Calculated with LDA in FLEUR, the band gaps of 13 crystals that contain sodium are collected in the table below. All calculations start from structures relaxed with PBE. The mean atomic mass is not a calculated result but follows from the formula.

| crystal | structure | mean atomic mass (u) | band gap (eV) |
|---|---|---|---|
| NaAg2 | cubic Laves | 79.6 | 0.000 |
| NaNiCuS2 | P3m1 | 41.9 | 0.000 |
| NaHg | Cmcm | 111.8 | 0.000 |
| Na2O | Pnma | 20.7 | 1.668 |
| Na2AgAs | Cmcm | 57.2 | 0.593 |
| NaCoCuS2 | P3m1 | 41.9 | 0.000 |
| NaVS2 | R-3m | 34.5 | 0.000 |
| Na3ScI6 | Fm-3m | 87.5 | 2.044 |
| Na2ZnGe | Cmcm | 46.0 | 0.000 |
| Na3AuI4 | R-3m | 96.7 | 1.221 |
| Na3CuI4 | R-3m | 80.0 | 1.576 |
| NaLi5CdCl8 | Immm | 30.2 | 3.854 |
| NaNbO3 | P4/mbm | 32.8 | 1.592 |

In these data, mean atomic mass and band gap do not appear to be related in any clear way. A similar mean atomic mass does not imply a similar band gap: NaAg2 and Na3CuI4 have 79.6 u and 80.0 u, but 0.000 eV and 1.576 eV. The 3 crystals that contain sulfur have a mean band gap of 0.000 eV, the others one of 1.255 eV.